We calculated the density, mean nearest-neighbour distance and formation energy for 12 crystals of three elements with PBE in VASP, and the results are listed below. The mean atomic mass only depends on which atoms are in the formula, so it is not part of the calculated results.

| crystal | structure | density (g/cm³) | mean nearest-neighbour distance (Å) | mean atomic mass (u) | formation energy (eV/atom) |
|---|---|---|---|---|---|
| LiNbO3 | cubic perovskite | 4.0 | 2.14 | 29.57 | -2.4531 |
| ZrNb2N3 | Immm | 7.9 | 2.21 | 53.18 | -1.2607 |
| Rb2HCl | P4/mbm | 2.9 | 3.06 | 51.85 | -0.9914 |
| HfVB4 | Immm | 8.4 | 1.98 | 45.45 | -0.8079 |
| ScIn3Pt2 | R3m | 9.6 | 2.77 | 129.93 | -0.6553 |
| HfAlNi6 | P4/mmm | 9.5 | 2.53 | 69.70 | -0.4919 |
| Sn5Te4Se | C2/m | 6.2 | 3.13 | 118.29 | -0.3115 |
| Cd2P3I | C2/c | 5.0 | 2.49 | 74.11 | -0.2713 |
| AuRhPb4 | I422 | 12.6 | 3.01 | 188.11 | -0.0467 |
| ZrTaMo | Cmme | 10.9 | 2.68 | 122.71 | 0.0483 |
| Ta3AgW4 | Pm | 16.9 | 2.75 | 173.26 | 0.1538 |
| ZrAl5C6 | C2/m | 4.0 | 2.13 | 24.85 | 0.3029 |

Crystals with a larger mean nearest-neighbour distance mostly have a higher mean atomic mass as well. Here is one case that does not fit: the mean nearest-neighbour distance is 3.06 Å for Rb2HCl and 2.68 Å for ZrTaMo, while the mean atomic mass is 51.85 u for Rb2HCl and 122.71 u for ZrTaMo, so Rb2HCl has the lower mean atomic mass of the two. A further exception shows up when we compare Sn5Te4Se with Ta3AgW4. Even though Sn5Te4Se has the larger mean nearest-neighbour distance of the two (3.13 Å versus 2.75 Å), the mean atomic mass of Sn5Te4Se is lower, with 118.29 u while Ta3AgW4 reaches 173.26 u. Of all the crystals in the table, Sn5Te4Se has the largest mean nearest-neighbour distance, 3.13 Å, and HfVB4 has the smallest, 1.98 Å.